I calculated the change in volume per atom and distance to the site's neighbours of 12 point defects in crystals that contain cadmium with r2SCAN+D3(BJ) in VASP and list the results in the table below.

```
crystal	crystal structure	defect	change in volume (%)	mean distance to neighbours (Å)
Cd3Hg3SeS5	P3m1	20% Bi	5.707	2.90
CdPbTe2	R3m	In-doped, cell of 28 atoms	-0.745	2.88
CdSnSb2	I-42d	25% In, +0.75% biaxial strain in the (001) plane	-0.200	2.81
CdHgI4	P-4m2	25% Te	-4.748	2.81
CdHg6Te5Se2	R3m	20% Sb	-0.892	2.78
Cd3HgTe4	R3m	Se-doped, cell of 32 atoms	-1.199	2.69
ZnCd2Cl6	P-3m1	12.5% Ga	-0.367	2.59
Cd6TeS5	P3m1	16.7% Li	-2.599	2.48
CdZnS2	P3m1	Ag-doped, cell of 36 atoms	-0.785	2.47
CdPSe3	R-3	12.5% S	0.204	2.35
In2CdSnO6	P-3m1	12.5% Hg	1.039	2.32
ZnCdH4O4	P2/m	Al-doped, cell of 40 atoms	0.736	1.93
```

The change in volume per atom ranges from -4.748 % for CdHgI4 with 25% Te to 5.707 % for Cd3Hg3SeS5 with 20% Bi. No consistent trend links the distance to the site's neighbours to the change in volume per atom among these crystals.